**Table of mean nearest-neighbour distance and density for crystals of space group Pmmm that contain silicon**

We calculated the mean nearest-neighbour distance and density of 8 crystals of space group Pmmm that contain silicon with r2SCAN in VASP. The results are collected in the table below. Unlike the other columns, the mean atomic mass is fixed by the formula and needs no calculation.

| crystal | mean nearest-neighbour distance (Å) | density (g/cm³) | mean atomic mass (u) |
|---|---|---|---|
| ZrTi2VSi4 | 2.58 | 4.873 | 44 |
| CoNiPd2Si8 | 2.34 | 5.415 | 46 |
| Co2PdRuSi8 | 2.32 | 5.516 | 46 |
| SiGe2SnO8 | 1.86 | 6.026 | 35 |
| Ti2TaNbSi4 | 2.58 | 6.627 | 60 |
| W2SiGeTe8 | 2.69 | 7.190 | 124 |
| Hf2TiNbSi4 | 2.63 | 7.799 | 76 |
| W2SiGe | 2.57 | 13.016 | 117 |

The mean nearest-neighbour distance is largest for W2SiGeTe8, at 2.69 Å, and smallest for SiGe2SnO8, at 1.86 Å. In general, the mean nearest-neighbour distance is larger where the mean atomic mass is higher, although there are exceptions. Compare CoNiPd2Si8 and ZrTi2VSi4. CoNiPd2Si8 has the higher mean atomic mass, 46 u against 44 u. Its mean nearest-neighbour distance, however, is smaller: 2.34 Å against 2.58 Å.

This type of calculation does not establish that all of these crystals can be made, and some of them have never existed outside calculations.